## Crystals that contain titanium, electronic permittivity and band gap

Table of electronic permittivity and band gap, calculated with AM05 in VASP 6.6.1, covering 8 crystals that contain titanium. Structures were relaxed beforehand with r2SCAN. Mean atomic masses were taken from the formulae and are not outputs of the runs.

```json
[
  {"crystal": "MgTiZnSnO6", "structure": "R3", "electronic relative permittivity": 4.78, "mean atomic mass (u)": 35.23, "band gap (eV)": 2.81},
  {"crystal": "SrCaTi2O6", "structure": "I-42m", "electronic relative permittivity": 6.43, "mean atomic mass (u)": 31.94, "band gap (eV)": 2.13},
  {"crystal": "Ti2N2O", "structure": "Cmc2_1", "electronic relative permittivity": 6.05, "mean atomic mass (u)": 27.95, "band gap (eV)": 2.08},
  {"crystal": "TiGeN2O", "structure": "Cc", "electronic relative permittivity": 4.88, "mean atomic mass (u)": 32.90, "band gap (eV)": 2.57},
  {"crystal": "TiSi2GeO8", "structure": "C2", "electronic relative permittivity": 2.67, "mean atomic mass (u)": 25.39, "band gap (eV)": 4.42},
  {"crystal": "Zr3TiN4O2", "structure": "Amm2", "electronic relative permittivity": 6.67, "mean atomic mass (u)": 40.96, "band gap (eV)": 1.09},
  {"crystal": "TiSiO4", "structure": "F-43m", "electronic relative permittivity": 2.60, "mean atomic mass (u)": 23.32, "band gap (eV)": 4.05},
  {"crystal": "TiZn2SnO6", "structure": "R3", "electronic relative permittivity": 5.31, "mean atomic mass (u)": 39.33, "band gap (eV)": 2.66}
]
```

Most crystals with a higher electronic permittivity have a smaller band gap, but the trend is not strict. SrCaTi2O6 goes against this: its electronic permittivity is higher than that of Ti2N2O (6.43 against 6.05), yet its band gap of 2.13 eV is larger than the 2.08 eV of Ti2N2O. Zr3TiN4O2 has the highest electronic permittivity, at 6.67. TiSiO4 has the lowest, at 2.60.